### Table of electron affinity and minimum direct gap for films with (100) faces

Below are PBE+D3 values of electron affinity and minimum direct gap for 12 films with (100) faces, all calculated with SIESTA. Crystal structures were taken from earlier PBEsol relaxations.

| crystal | crystal structure | film | electron affinity (eV) | minimum direct gap (eV) |
|---|---|---|---|---|
| Cd2HgF6(100) | Immm | 3.8 Å | 4.61 | 2.78 |
| CsPbBr3(100) | I4/mcm | 8.1 Å | 3.32 | 2.61 |
| Zn5Te4Se(100) | Imm2 | 8.5 Å | 2.98 | 2.24 |
| Ga2O3(100) | C2/m | 6.0 Å | 4.78 | 2.24 |
| Al3Ga2As3P2(100) | Imm2 | 4.0 Å | 3.43 | 1.89 |
| AlGa2P3(100) | I-4m2 | 7.7 Å | 4.14 | 1.82 |
| In5Sb2P3(100) | I-4m2 | 4.3 Å | 3.50 | 1.12 |
| Hg5Te4S(100) | Imm2 | 9.1 Å | 4.03 | 1.03 |
| SiGeSn(100) | Imm2 | 8.3 Å, H-capped | 3.59 | 0.83 |
| AlGaInSb3(100) | Imm2 | 8.9 Å | 3.74 | 0.74 |
| Sr2Ca2Bi2O(100) | Imm2 | 9.6 Å | 1.84 | 0.54 |
| CdO(100) | P4_2/mnm | 12.2 Å | 5.23 | 0.35 |

The table shows no clear relation between minimum direct gap and electron affinity. Values of electron affinity range from 1.84 eV for Sr2Ca2Bi2O(100) to 5.23 eV for CdO(100).